### Table of point defects in crystals that contain titanium with maximum shift of a host atom and defect formation energy

The maximum shift of a host atom and defect formation energy of 9 point defects in crystals that contain titanium are given below. Each value is a calculated result. The calculations used SevenNet-0+D3(BJ) in SevenNet 0.13.0.

```
crystal    crystal structure                                               defect  max. shift of a host atom (Å)  defect formation energy (eV)
Rb4TiSe4               P-43m                         Rb vacancy, cell of 35 atoms                          0.224                          2.29
Ba2HfTiO6              Fm-3m                    Ba interstitial, cell of 31 atoms                          0.591                          9.69
KLaTi2O6                Amm2            O vacancy (site 3 of 3), cell of 29 atoms                          0.187                          4.48
Mg2TiGeO6                 R3                  Mg-on-Ge antisite, cell of 40 atoms                          0.144                          1.37
Zr3TiO8                 Immm    Ti-on-Zr antisite (site 1 of 2), cell of 36 atoms                          0.182                          0.92
TiSnS4                 P-3m1           S vacancy (next to 3 Ti), cell of 23 atoms                          0.258                          2.06
TiSiO4                  Cmmm  O vacancy (next to 1 Si and 2 Ti), cell of 23 atoms                          0.269                          4.72
PbTiO3                  P4mm                  Pb-on-Ti antisite, cell of 30 atoms                          0.232                          7.67
TiS3                       –     S vacancy (4-fold site), sheet, cell of 31 atoms                          0.203                          1.39
```

The defect formation energy mostly grows with the maximum shift of a host atom. A few crystals may break this pattern. An exception: the S vacancy in TiSnS4 has a maximum shift of a host atom of 0.258 Å, above the 0.187 Å of the O vacancy in KLaTi2O6. Its defect formation energy, 2.06 eV, is lower than the 4.48 eV of the O vacancy in KLaTi2O6.

The defects are neutral. Their energies are for atoms exchanged with the pure elements.